This table lists 15 crystals that contain cobalt together with their Poisson's ratio, formation energy and longitudinal speed of sound, each computed with MACE-MPA-0 as implemented in MACE.

```
crystal      structure  Poisson's ratio  formation energy (eV/atom)  longitudinal speed of sound (km/s)
ZrHfCoP             Pm            0.293                      -0.945                                4.98
Fe2Co5            C2/m            0.347                       0.031                                5.19
CoNi2Pt           P4mm            0.304                      -0.019                                5.31
TiCoPt2Si4          Pm            0.333                      -0.574                                5.31
Hf3Co3Si2Ge        P-6            0.288                      -0.753                                5.44
Co3Cu             Pmmm            0.289                       0.101                                5.81
Fe2CoNi4Pd        C2/m            0.290                      -0.031                                6.00
FeCoNi2           Pmma            0.291                      -0.056                                6.05
Mn3GaCo4      I4_1/amd            0.263                      -0.149                                6.13
Fe4Co3Ni         Im-3m            0.307                      -0.026                                6.23
Al2InFe3Co6       Immm            0.309                      -0.195                                6.40
CoNiRu2           Pmmm            0.286                       0.182                                6.42
HfCo3C2         P6/mmm            0.274                      -0.165                                6.98
FeCoB             Pbcm            0.241                      -0.297                                7.35
Al2Co           P4/mmm            0.260                      -0.425                                7.41
```

The highest formation energy in the table belongs to CoNiRu2 (0.182 eV/atom), and the lowest to ZrHfCoP (-0.945 eV/atom). The data provide no clear evidence of a correlation between the Poisson's ratio and the formation energy. Among the 3 crystals that contain hafnium, the mean formation energy is -0.621 eV/atom. The remaining crystals have a mean of -0.121 eV/atom.